### Volume per atom and formation energy across crystals that contain iron

Below are volume per atom and formation energy of 10 crystals that contain iron, calculated with PBE+U using VASP. Mean atomic masses are from the formulas, not from the runs.

```
crystal      structure  volume per atom (Å³)  formation energy (eV/atom)  mean atomic mass (u)
FeRhO3            Pnma                  10.3                       -1.33                    41
SrTi4Fe3O12       Im-3                  10.9                       -2.90                    32
V5Zn3Fe4O16      P-4m2                  11.3                       -2.06                    33
Fe3Co3B4O12         R3                  11.4                       -2.06                    26
Sr3VFe2O8           P1                  13.3                       -2.59                    40
SrCaFe4O8         Imm2                  14.3                       -2.16                    34
RbNa2Fe2F7      I4/mmm                  14.8                       -2.77                    31
FeCo2As2O9        I4cm                  14.8                       -1.43                    33
Cs3FeCu2F9      P4/mmm                  17.3                       -2.48                    50
CsFeSiO4        Pna2_1                  18.2                       -2.52                    40
```

- The formation energy ranges from -2.90 eV/atom for SrTi4Fe3O12 to -1.33 eV/atom for FeRhO3.
- Here the formation energy and the volume per atom look unrelated.
- The formation energy averages -2.55 eV/atom over the 3 crystals that contain strontium and -2.09 eV/atom over the rest.